**Log entry, point defects in crystals that contain tungsten: defect formation energy, maximum shift of a host atom and density of states near the Fermi level**

Below are calculated defect formation energy, maximum shift of a host atom and density of states near the Fermi level for 9 point defects in crystals that contain tungsten. The method throughout is r2SCAN, and the code is the unnamed code.

```
crystal   crystal structure                                                                   defect  defect formation energy (eV)  max. shift of a host atom (Å)  DOS within 0.4 eV of the Fermi level (states/eV per atom)
Ti2NbWO8                 Cm                                         F interstitial, cell of 37 atoms                          -1.7                           0.48                                                      0.108
W3Mo5N8                  Cm                                N vacancy (site 3 of 6), cell of 31 atoms                           2.2                           0.18                                                      0.366
TaW2                   Fmmm                                         H interstitial, cell of 37 atoms                           0.1                           0.06                                                      0.425
W2B                  I4/mcm  H interstitial, −2% biaxial strain in the (001) plane, cell of 25 atoms                           0.9                           0.05                                                      0.481
Zr2W2C3                 R3m                                         C interstitial, cell of 29 atoms                           0.2                           0.13                                                      0.326
W4Si7Ge                Amm2                               Si vacancy (site 4 of 5), cell of 35 atoms                           2.5                           0.17                                                      0.287
Pt2W                   Immm                                             Pt vacancy, cell of 26 atoms                           2.4                           0.13                                                      0.518
Ta4WMo5              P4/mmm                               Ta vacancy (site 2 of 2), cell of 39 atoms                           5.1                           0.04                                                      0.647
Ni3W2Si            P6_3/mmc                                              W vacancy, cell of 35 atoms                           3.1                           0.06                                                      0.846
```

The density of states near the Fermi level and the maximum shift of a host atom mostly move in opposite directions here, with a few crystals out of step. An exception to watch for is the Pt vacancy in Pt2W. Its density of states near the Fermi level of 0.518 states/eV per atom is above the 0.425 states/eV per atom of the H interstitial in TaW2, and still its maximum shift of a host atom (0.13 Å) is larger than that of the H interstitial in TaW2 (0.06 Å). The highest density of states near the Fermi level belongs to the W vacancy in Ni3W2Si, with 0.846 states/eV per atom, and the lowest density of states near the Fermi level to the F interstitial in Ti2NbWO8, with 0.108 states/eV per atom.

The defect energies refer to neutral defects, with atoms exchanged with the pure elements.